## Calculated values for films that contain nitrogen: ionisation energy, electron affinity and band gap

For 16 films that contain nitrogen, the ionisation energy, electron affinity and band gap were computed with SIESTA 5.4.2 using optB88-vdW. The values are collected in the table below. For the structures themselves, a prior relaxation with PBEsol was used.

```
crystal            crystal structure                    film  ionisation energy (eV)  electron affinity (eV)  band gap (eV)
Al2B3SbN6(11-20)                   –  9 Å, Sb at the surface                     5.0                     1.9            3.1
AlBN2(11-20)                       –  9 Å, Al at the surface                     5.3                     2.6            2.8
ScAl2B3N6(11-20)                   –  9 Å, Sc at the surface                     3.4                     1.0            2.4
ScAl3N4(010)                      Cm                   4.8 Å                     4.9                     2.9            2.0
Hf2N2O(100)                     C2/m                  17.8 Å                     4.9                     2.9            1.9
ZnSiN2(11-20)                    R3m                   7.6 Å                     5.6                     4.3            1.3
TiMoN2O2(001)                   C2/m                  12.6 Å                     6.5                     5.2            1.3
Si3N4(0001)                   P6_3/m                   4.4 Å                     6.0                     4.8            1.2
Ta3N5(001)                      Cmcm                  15.4 Å                     4.8                     3.7            1.1
Sc3Al2N5(110)                 I4/mmm                   6.5 Å                     3.7                     2.6            1.1
Si2GeN4(010)                  P2_1/m                   7.4 Å                     5.9                     5.0            0.9
Al2InB3N6(11-20)                   –  9 Å, In at the surface                     4.4                     3.6            0.8
AlGa3In2N6(10-10)               P31m                   4.9 Å                     5.3                     4.5            0.7
InN(110)                 zinc blende                   8.8 Å                     5.3                     4.8            0.5
GaIn3N4(010)                      Cm                   5.2 Å                     5.3                     4.8            0.5
AlIn2Sb2N(11-20)                P3m1                   8.3 Å                     4.8                     4.5            0.2
```

The largest electron affinity in the table, 5.2 eV, belongs to TiMoN2O2(001), whereas ScAl2B3N6(11-20) has the smallest, 1.0 eV. Broadly speaking, electron affinity and ionisation energy move together: the crystals whose electron affinity is larger mostly show a higher ionisation energy. Counter to this trend, the electron affinity of AlIn2Sb2N(11-20) (4.5 eV) is larger than that of AlBN2(11-20) (2.6 eV), and yet the ionisation energy of AlIn2Sb2N(11-20) (4.8 eV) is lower than that of AlBN2(11-20) (5.3 eV). A mean electron affinity of 2.3 eV holds for the 4 crystals that contain boron, and one of 4.2 eV for all other entries.